The following table gives the density, volume per atom, Young's modulus and longitudinal speed of sound of 18 crystals that contain indium, as calculated in UPET 0.3.1 with PET-OMAD-S.

```json
[
  {"crystal": "YSc4InN6 (Cm)", "density (g/cm³)": 5.4, "volume per atom (Å³)": 11.9, "Young's modulus (GPa)": 310.2, "longitudinal speed of sound (km/s)": 8.1},
  {"crystal": "InB2P3 (I-4m2)", "density (g/cm³)": 4.2, "volume per atom (Å³)": 15.3, "Young's modulus (GPa)": 157.8, "longitudinal speed of sound (km/s)": 6.9},
  {"crystal": "AlIn3N4 (Pm-3m)", "density (g/cm³)": 7.6, "volume per atom (Å³)": 11.7, "Young's modulus (GPa)": 284.3, "longitudinal speed of sound (km/s)": 6.7},
  {"crystal": "ScGa4InN6 (Cm)", "density (g/cm³)": 5.8, "volume per atom (Å³)": 12.5, "Young's modulus (GPa)": 188.8, "longitudinal speed of sound (km/s)": 6.7},
  {"crystal": "YAlIn2N4 (P2/m)", "density (g/cm³)": 6.9, "volume per atom (Å³)": 12.0, "Young's modulus (GPa)": 235.0, "longitudinal speed of sound (km/s)": 6.4},
  {"crystal": "Zr4AlInN2 (P-6m2)", "density (g/cm³)": 6.7, "volume per atom (Å³)": 16.5, "Young's modulus (GPa)": 200.1, "longitudinal speed of sound (km/s)": 6.0},
  {"crystal": "Y2Ga3InN6 (P31m)", "density (g/cm³)": 5.7, "volume per atom (Å³)": 14.2, "Young's modulus (GPa)": 115.4, "longitudinal speed of sound (km/s)": 5.8},
  {"crystal": "GaIn2AsN2 (Imm2)", "density (g/cm³)": 6.4, "volume per atom (Å³)": 17.5, "Young's modulus (GPa)": 105.3, "longitudinal speed of sound (km/s)": 4.9},
  {"crystal": "GaInS3 (Cm)", "density (g/cm³)": 4.4, "volume per atom (Å³)": 21.0, "Young's modulus (GPa)": 63.5, "longitudinal speed of sound (km/s)": 4.5},
  {"crystal": "Ta3InC (Pm-3m)", "density (g/cm³)": 14.1, "volume per atom (Å³)": 15.8, "Young's modulus (GPa)": 157.5, "longitudinal speed of sound (km/s)": 4.5},
  {"crystal": "Ga3InSb3As (R3m)", "density (g/cm³)": 5.6, "volume per atom (Å³)": 28.4, "Young's modulus (GPa)": 65.7, "longitudinal speed of sound (km/s)": 3.9},
  {"crystal": "InCuTeS (R3m)", "density (g/cm³)": 5.5, "volume per atom (Å³)": 25.6, "Young's modulus (GPa)": 40.6, "longitudinal speed of sound (km/s)": 3.7},
  {"crystal": "GaInSb2 (R3m)", "density (g/cm³)": 5.6, "volume per atom (Å³)": 31.6, "Young's modulus (GPa)": 58.5, "longitudinal speed of sound (km/s)": 3.6},
  {"crystal": "In7Sb4As3 (Cm)", "density (g/cm³)": 5.7, "volume per atom (Å³)": 31.7, "Young's modulus (GPa)": 53.1, "longitudinal speed of sound (km/s)": 3.6},
  {"crystal": "RbInSe2 (R-3m)", "density (g/cm³)": 5.3, "volume per atom (Å³)": 28.2, "Young's modulus (GPa)": 46.0, "longitudinal speed of sound (km/s)": 3.4},
  {"crystal": "AlIn4Sb4As (R-3m)", "density (g/cm³)": 6.8, "volume per atom (Å³)": 25.5, "Young's modulus (GPa)": 50.7, "longitudinal speed of sound (km/s)": 3.4},
  {"crystal": "InCuAgSn (Pm)", "density (g/cm³)": 8.6, "volume per atom (Å³)": 19.5, "Young's modulus (GPa)": 35.8, "longitudinal speed of sound (km/s)": 3.1},
  {"crystal": "In4Cu (Ccce)", "density (g/cm³)": 7.7, "volume per atom (Å³)": 22.5, "Young's modulus (GPa)": 18.8, "longitudinal speed of sound (km/s)": 2.8}
]
```

The highest longitudinal speed of sound in the table belongs to YSc4InN6 (8.1 km/s), and the lowest belongs to In4Cu (2.8 km/s). The longitudinal speed of sound and the Young's modulus mostly move in the same direction. A crystal with a higher longitudinal speed of sound usually also has a higher Young's modulus.

Compare InB2P3 and YAlIn2N4: the longitudinal speed of sound is higher for InB2P3 (6.9 km/s as opposed to 6.4 km/s), yet the Young's modulus of InB2P3 is lower, at 157.8 GPa against 235.0 GPa. InCuTeS and AlIn4Sb4As likewise go against the tendency. With a longitudinal speed of sound of 3.7 km/s, InCuTeS is above AlIn4Sb4As at 3.4 km/s. Even so, the Young's modulus of InCuTeS is lower: 40.6 GPa against 50.7 GPa. The 7 crystals that contain nitrogen have a mean longitudinal speed of sound of 6.4 km/s. For the others, the mean is 3.9 km/s.